## Crystals of space group Amm2: mean nearest-neighbour distance and density

We calculated mean nearest-neighbour distance and density for 14 crystals of space group Amm2 with PBE, using VASP, and put the results in the table below. Just to be clear, the mean atomic mass comes from the formula, not from the calculations.

```
crystal        mean nearest-neighbour distance (Å)  density (g/cm³)  mean atomic mass (u)
LiBC5                                         1.59            1.976                 11.11
GeSiO3                                        1.77            4.055                 29.74
MgZnO2                                        2.13            5.098                 30.42
ScNbSi4                                       2.54            4.386                 41.70
ZrGeO3                                        1.96            4.837                 42.37
Zn4TeS3                                       2.40            4.496                 60.66
Ga3InAsP3                                     2.44            4.453                 61.48
MnCd3S4                                       2.49            4.319                 65.05
ZrHfCo4Si2Ge2                                 2.38            8.350                 70.69
NaLaTi2Se6                                    2.55            4.709                 73.15
GaIn3As4                                      2.59            5.263                 89.23
Ta3Nb3Si4                                     2.55            9.726                 93.39
Mg3Cd5Te8                                     2.84            4.833                103.49
Ba8Pb2AsP                                     3.41            5.251                134.91
```

The range of mean nearest-neighbour distance runs from 1.59 Å for LiBC5 up to 3.41 Å for Ba8Pb2AsP. There's a general trend here: the larger the mean nearest-neighbour distance, the higher the mean atomic mass, more or less. ScNbSi4 and ZrHfCo4Si2Ge2 don't follow the trend. The mean nearest-neighbour distance of ScNbSi4 is 2.54 Å, that of ZrHfCo4Si2Ge2 2.38 Å, yet ScNbSi4 has the lower mean atomic mass: 41.70 u against 70.69 u. If you only looked at mean nearest-neighbour distance, you'd call ScNbSi4 (2.54 Å) and Ta3Nb3Si4 (2.55 Å) alike. Their mean atomic mass of 41.70 u and 93.39 u says otherwise.